Calculations with PBEsol in VASP give the elastic constant C11, density of states near the Fermi level and product of resistivity and mean free path of the 9 crystals that contain germanium listed here.

| crystal | C11 (GPa) | DOS within 0.2 eV of the Fermi level (states/eV per atom) | resistivity × mean free path (×10⁻¹⁶ Ω m²) |
|---|---|---|---|
| Mo2Si3Ge (P4mm) | 392.01 | 0.101 | 54.2 |
| WSiGe (I4mm) | 384.76 | 0.159 | 43.1 |
| MnCo2Ge (Heusler) | 311.24 | 0.311 | 12.9 |
| NiRuGe2 (P4/mmm) | 282.58 | 0.498 | 11.0 |
| Ta2Si3Ge (P4mm) | 276.55 | 0.271 | 13.2 |
| NiRuGe (P4/nmm) | 229.52 | 1.229 | 10.6 |
| TaNbGe (P3m1) | 211.23 | 0.518 | 13.6 |
| ZrVGe2 (P4/mmm) | 159.50 | 0.815 | 15.6 |
| Sc2GeS (R-3m) | 128.48 | 0.336 | 26.4 |

On the whole, the crystals whose elastic constant C11 is higher are those whose density of states near the Fermi level is lower. One counterexample is NiRuGe, whose elastic constant C11 of 229.52 GPa is higher than that of Sc2GeS (128.48 GPa), although its density of states near the Fermi level, 1.229 states/eV per atom, is higher than the 0.336 states/eV per atom of Sc2GeS. The elastic constant C11 ranges from 128.48 GPa for Sc2GeS to 392.01 GPa for Mo2Si3Ge. A mean elastic constant C11 of 351.11 GPa is found for the 3 crystals that contain silicon, against 220.43 GPa for all other entries.